**Computed band gaps of crystals that contain germanium**

Listed here are 9 crystals that contain germanium together with their band gaps. The calculations used HSE06 as implemented in VASP. The crystal structures were relaxed beforehand with r2SCAN. The column of mean atomic mass is taken from the formulas alone.

| crystal | mean atomic mass (u) | band gap (eV) |
|---|---|---|
| SiGe5N8 (Pm) | 36 | 4.125 |
| GeSe2 (rutile) | 77 | 0.000 |
| SiGe4Sn (P2_1) | 73 | 0.550 |
| HfSi2GeO8 (Pm) | 36 | 3.715 |
| Si5Ge3Sn2 (Cm) | 60 | 0.622 |
| Si3Ge (C2/m) | 39 | 1.096 |
| ZnCu2GeTe2Se2 (P1) | 85 | 0.857 |
| Ge5C (I-4m2) | 63 | 0.000 |
| MgGeAs2 (R-3m) | 62 | 0.000 |

As a rule, the entries with a higher mean atomic mass are those with a smaller band gap. Compare ZnCu2GeTe2Se2 with MgGeAs2. ZnCu2GeTe2Se2 has the higher mean atomic mass, 85 u against 62 u, and still its band gap of 0.857 eV is larger than the 0.000 eV of MgGeAs2. Split by whether they contain silicon, the crystals differ in mean band gap: 2.022 eV for those 5, 0.214 eV for the others.